Crystals that contain beryllium: calculated formation energy, density and mean nearest-neighbour distance

The following table gives calculated values of formation energy, density and mean nearest-neighbour distance for 10 crystals that contain beryllium. The calculations were carried out in UPET 0.3.1 at the PET-MAD-S 1.6 level. The mean atomic mass in the table is not a result of the calculations but follows directly from the chemical formula.

```
crystal,structure,formation energy (eV/atom),density (g/cm³),mean atomic mass (u),mean nearest-neighbour distance (Å)
Be3NF3,Pm-3m,-2.33,3.40,14,1.816
MgBe2P2,P-3m1,-0.57,2.41,21,2.309
RbNaBeF4,P6_3,-3.27,2.84,28,1.828
CsRbNa2Be2F8,P3,-3.27,3.05,31,1.841
NaBeAs,P6_3/mmc,-0.54,3.16,36,2.512
MgBeSe2,R-3m,-0.85,4.48,48,2.559
BeSnTeC,I2_12_12_1,0.41,5.76,67,2.153
Be3InBi2P,P-6m2,0.17,6.48,84,2.439
Be2Pb2As3P,R3m,0.00,6.17,86,2.404
Zn3BeCd4Te8,Pm,-0.54,5.63,105,2.647
```

On the whole, the mean nearest-neighbour distance is larger where the mean atomic mass is higher, even if not every pair of crystals follows this pattern. An exception to the trend appears when Be2Pb2As3P is compared with MgBeSe2. The mean atomic mass of Be2Pb2As3P, 86 u, is higher than that of MgBeSe2, 48 u, and still its mean nearest-neighbour distance is smaller, 2.404 Å against 2.559 Å. In the results for CsRbNa2Be2F8 and MgBe2P2, the expected ordering is broken once more, as the mean nearest-neighbour distance of CsRbNa2Be2F8, 1.841 Å, is smaller than the 2.309 Å of MgBe2P2, even though CsRbNa2Be2F8 has the higher mean atomic mass, with 31 u compared with 21 u. Within the table, Zn3BeCd4Te8 has the largest mean nearest-neighbour distance, at 2.647 Å, while Be3NF3 has the smallest, at 1.816 Å.

Whether every one of these crystals can be made is not something these calculations reveal, and some of them exist only on paper.